Crystals of space group I4/mmm: volume per atom, formation energy and Drude plasma energy

Using PBE in VASP 6.6.1, we calculated the volume per atom, formation energy and Drude plasma energy of 9 crystals of space group I4/mmm, and the results are listed below.

\begin{tabular}{lrrr}
\hline
crystal & volume per atom (Å³) & formation energy (eV/atom) & Drude plasma energy (eV) \\
\hline
LuPb2 & 28.857 & -0.13 & 6.5 \\
BaPd2As2 & 21.922 & -0.76 & 4.4 \\
SrPd2As2 & 20.419 & -0.77 & 4.8 \\
CaPd2As2 & 19.462 & -0.73 & 4.8 \\
BaGa2B2 & 17.547 & 0.28 & 4.4 \\
HfAl3 & 17.195 & -0.40 & 4.8 \\
TaW2 & 16.743 & -0.11 & 6.6 \\
HfNb2N3 & 11.176 & -1.28 & 7.6 \\
Li2PdH2 & 10.014 & -0.43 & 3.2 \\
\hline
\end{tabular}

The highest Drude plasma energy in the table belongs to HfNb2N3 (7.6 eV). The lowest Drude plasma energy belongs to Li2PdH2 (3.2 eV). In this table, formation energy and Drude plasma energy show no clear relation to each other. Splitting the table, the 4 entries that contain palladium come out at a mean Drude plasma energy of 4.3 eV, compared with 6.0 eV for the remainder.